Calculated formation energy, band gap on the k-point mesh and volume per atom for crystals that contain iron

The following 15 crystals that contain iron were calculated with PBE+U in VASP 6.6.1, and the table reports their formation energy, band gap on the k-point mesh and volume per atom. Gaps under 0.1 eV are given as zero. The mean atomic mass requires no calculation beyond the chemical formula of each crystal.

| crystal | structure | formation energy (eV/atom) | gap on the k-point mesh (eV) | mean atomic mass (u) | volume per atom (Å³) |
|---|---|---|---|---|---|
| SrMgFeF6 | P-31c | -3.555 | 3.7 | 31.31 | 14.74 |
| BaLiFeF6 | P-31c | -3.345 | 4.1 | 34.90 | 15.32 |
| NaSrFe2F7 | Imma | -3.121 | 3.3 | 32.30 | 14.30 |
| K2FeAgF6 | I4/mmm | -2.579 | 2.2 | 35.59 | 16.57 |
| Ta2Fe2O6F | Imma | -2.553 | 0.0 | 53.51 | 11.90 |
| Fe2AgSnF9 | C2/c | -2.422 | 1.7 | 39.17 | 14.33 |
| La4Fe2Os4O19 | I222 | -2.379 | 0.0 | 59.73 | 12.91 |
| Sr3FeNiO6 | R-3c | -2.350 | 0.0 | 43.04 | 13.35 |
| LuMn6FeO12 | C2/m | -2.150 | 0.0 | 37.62 | 10.52 |
| Mg3FeIrO6 | R-3c | -1.951 | 1.6 | 37.91 | 10.72 |
| V2FeCuO6 | R3 | -1.924 | 0.4 | 31.73 | 10.45 |
| LiMn3Fe4O12 | Im-3 | -1.714 | 0.0 | 29.36 | 10.37 |
| GaFeBiO4 | Imma | -1.704 | 0.7 | 56.93 | 13.40 |
| Fe2CoO4 | spinel | -1.628 | 1.1 | 33.52 | 11.03 |
| Fe2PtO4 | Imma | -1.307 | 1.0 | 52.97 | 12.04 |

Splitting the table by whether the crystals contain oxygen gives mean band gaps on the k-point mesh of 0.5 eV for those 10 and 3.0 eV for the rest. There is a general tendency for the band gap on the k-point mesh to increase along with the volume per atom, with some departures from it. Sr3FeNiO6 and Mg3FeIrO6 run counter to this tendency. Sr3FeNiO6 has the larger volume per atom of the two, 13.35 Å³ against 10.72 Å³, but a smaller band gap on the k-point mesh, 0.0 eV against 1.6 eV. A second departure is seen for Ta2Fe2O6F relative to V2FeCuO6: the volume per atom of Ta2Fe2O6F is larger, 11.90 Å³ versus 10.45 Å³, whereas its band gap on the k-point mesh is smaller, 0.0 eV versus 0.4 eV.